**Crystals that contain iodine: Young's modulus, elastic constant C44, band gap and density**

So far, 13 crystals that contain iodine have been calculated with PBE in VASP, and their Young's modulus, elastic constant C44, band gap and density are listed in the table.

```
crystal                    Young's modulus (GPa)  C44 (GPa)  band gap (eV)  density (g/cm³)
Ca3PI3 (Pm-3m)                              48.8       14.8          1.341              3.7
Hf2Si2PI (P4mm)                            105.3       34.3          0.000              7.9
TlPbI3 (cubic perovskite)                   14.3        1.9          1.425              5.1
AgI (zinc blende)                           17.7        9.5          1.345              5.4
Cs3IBr2 (P-6m2)                             10.8        5.1          3.707              3.5
Cs2PtI6 (Fm-3m)                              9.5        4.7          0.657              5.0
Tl2IBr (P4/mmm)                             14.8        2.5          1.975              7.0
Ag3IBr2 (P-3m1)                             24.7        9.2          0.645              6.4
Cs2GePbI6 (P4/mmm)                          20.0        4.7          0.864              4.5
Cs2IF (P4/mbm)                              12.6        3.5          3.115              4.0
CsHgIBr2 (P4/mmm)                           20.6        5.6          0.000              5.2
NaCuI2 (P4/mmm)                             29.0       10.9          0.000              5.0
Li6IClO2 (P4/mmm)                           80.5       40.8          4.314              3.0
```

The highest elastic constant C44 in the table belongs to Li6IClO2, at 40.8 GPa, and the lowest to TlPbI3, at 1.9 GPa. With some exceptions, the crystals whose Young's modulus is higher also show a higher elastic constant C44.

For TlPbI3 and Cs2PtI6, things go the other way: TlPbI3 leads in Young's modulus with 14.3 GPa against 9.5 GPa, but its elastic constant C44 is lower, at 1.9 GPa compared with 4.7 GPa. In the comparison of Tl2IBr with Cs3IBr2, we found a further exception. Here Tl2IBr has the higher Young's modulus (14.8 GPa versus 10.8 GPa for Cs3IBr2), and still its elastic constant C44 is lower (2.5 GPa versus 5.1 GPa). On average, the elastic constant C44 comes to 4.7 GPa for the 5 crystals that contain caesium, against 15.5 GPa for the rest.

Usually, PBE overestimates volumes slightly compared with measurements, so the densities come out slightly low. From calculations of this kind alone, it cannot be said whether every one of these crystals can be made. Some exist only on paper.